Calculations with LDA in the unnamed plane-wave code provide the band gap, density and volume per atom of the 9 crystals that contain carbon compiled below.

| crystal | structure | band gap (eV) | density (g/cm³) | volume per atom (Å³) |
|---|---|---|---|---|
| HC2Cl5 | Pnma | 4.29 | 2.21 | 18.98 |
| PbC2 | I4/mmm | 1.61 | 7.26 | 17.63 |
| SnC2 | I4/mmm | 0.27 | 4.72 | 16.74 |
| Nb2AlC | P6_3/mmc | 0.00 | 6.64 | 14.06 |
| KCdCO3F | P-6m2 | 2.04 | 4.16 | 13.15 |
| Ti2C | Fd-3m | 0.00 | 4.70 | 12.70 |
| SiC | Pm | 0.00 | 3.13 | 10.62 |
| Cr2AlC | P6_3/mmc | 0.00 | 5.64 | 10.52 |
| WC | WC type | 0.00 | 16.05 | 10.13 |

The volume per atom ranges from 10.13 Å³ for WC to 18.98 Å³ for HC2Cl5. Crystals with a larger band gap tend to have a larger volume per atom. Comparing KCdCO3F with SnC2 gives a counterexample. The band gap of KCdCO3F (2.04 eV) exceeds that of SnC2 (0.27 eV), while the volume per atom of KCdCO3F (13.15 Å³) is smaller than that of SnC2 (16.74 Å³).